### A table of outward shift of the neighbours and maximum shift of a host atom for point defects in crystals that contain nitrogen

This table gathers calculated values of outward shift of the neighbours and maximum shift of a host atom for 10 point defects in crystals that contain nitrogen. The calculations used LDA and were run in the unnamed plane-wave code.

```
crystal,crystal structure,defect,mean outward shift of neighbours (Å),max. shift of a host atom (Å)
Ti2InN,P6_3/mmc,"Ti vacancy, cell of 31 atoms",0.075,0.085
Hf4CN2,I4/mmm,"Hf vacancy (5-fold site), cell of 34 atoms",0.105,0.115
WMoN2,P3m1,"Mo-on-W antisite, cell of 36 atoms",0.011,0.020
Si5GeN8,I-4,"Si vacancy (site 1 of 2), cell of 55 atoms",0.133,0.239
Sc3InN4,Pm-3m,"In vacancy, cell of 31 atoms",0.066,0.066
Zr4CN3,P4/mmm,"Zr vacancy (site 2 of 3), +2.4% biaxial strain in the (001) plane, cell of 31 atoms",0.105,0.124
Y2ScAlN4,R-3m,"Y-on-Sc antisite, cell of 32 atoms",0.060,0.061
Sc3AlN4,Cmmm,"Al vacancy, cell of 31 atoms",0.186,0.196
ScGa2N3,P3m1,"Ga vacancy (site 2 of 4), cell of 47 atoms",0.232,0.244
Ga6As3P2N,Cm,"P-on-As antisite (site 1 of 3), cell of 36 atoms",-0.060,0.062
```

- Crystals with a larger outward shift of the neighbours tend to have a larger maximum shift of a host atom as well.
- An exception appears for the Mo-on-W antisite in WMoN2 and the P-on-As antisite in Ga6As3P2N, where the Mo-on-W antisite in WMoN2 has the larger outward shift of the neighbours (0.011 Å against -0.060 Å) but a smaller maximum shift of a host atom (0.020 Å against 0.062 Å).
- Among these crystals, the Ga vacancy in ScGa2N3 has the largest maximum shift of a host atom (0.244 Å) and the Mo-on-W antisite in WMoN2 the smallest (0.020 Å).